# Crystals of space group Cm: band gap and mean nearest-neighbour distance

The table lists the band gap and mean nearest-neighbour distance of 18 crystals of space group Cm, calculated with rev-vdW-DF2 in VASP.

```
crystal      band gap (eV)  mean nearest-neighbour distance (Å)
Mo4TeSe7              0.76                                2.555
InGeSbTe4             0.00                                2.943
In6Se5S               0.21                                2.641
CrFeI4                0.00                                2.786
ScGeSbTe4             0.00                                2.894
ZnSn3O4               1.18                                2.157
Sn8TeS7               0.64                                2.674
Al3GaB2N6             1.99                                1.649
Sn2Te3S               0.00                                2.825
Hf2Se3S               0.41                                2.607
Ga3In5S8              0.77                                2.427
Mn2AsPS6              0.00                                2.240
Ti2Sn3Se5S5           0.18                                2.541
Ge3Sn5O8              1.40                                2.068
Ga3InTe2SeS           0.25                                2.531
CdPbS2                0.00                                2.689
W2MoS6                0.95                                2.413
NbWTe2S2              0.00                                2.538
```

Separating the 3 crystals that contain gallium from the rest gives mean band gap values of 1.00 eV and 0.38 eV, respectively. There is a tendency for the band gap to be smaller where the mean nearest-neighbour distance is larger. The tendency does not hold for Sn8TeS7 and Mn2AsPS6. Although Sn8TeS7 has a larger mean nearest-neighbour distance, 2.674 Å compared with 2.240 Å, its band gap of 0.64 eV is larger than the 0.00 eV of Mn2AsPS6.